Table of band gap and effective electron mass for crystals that contain barium

Calculations with PBEsol, performed in VASP, yield the band gap and effective electron mass of the 8 crystals that contain barium listed below. No calculation enters the mean atomic mass, which is given by the formula of each crystal.

| crystal | structure | band gap (eV) | electron mass (mₑ) | mean atomic mass (u) |
|---|---|---|---|---|
| Ba3Ge2 | P4_32_12 | 0.378 | 0.652 | 111 |
| Ba4As2O | I4/mmm | 0.541 | 0.189 | 102 |
| Ba3Sr2CdO6 | Pmmm | 0.854 | 0.403 | 66 |
| Ba3Mn2O8 | R-3m | 0.968 | 1.637 | 50 |
| Ba2ZnH6 | I4/mmm | 1.407 | 0.417 | 38 |
| Ba2LiAlO4 | P4/mmm | 1.825 | 0.412 | 47 |
| BaMnF6 | R-3m | 2.255 | 4.268 | 38 |
| Ba2SrCaO8 | Immm | 2.503 | 0.651 | 44 |

The largest band gap in the table belongs to Ba2SrCaO8, with 2.503 eV, and the smallest to Ba3Ge2, with 0.378 eV. A larger band gap goes, as a rule, with a lower mean atomic mass. Of Ba2SrCaO8 and Ba2ZnH6, it is Ba2SrCaO8 that has the larger band gap (2.503 eV, against 1.407 eV for Ba2ZnH6). Its mean atomic mass, however, is higher: 44 u against 38 u.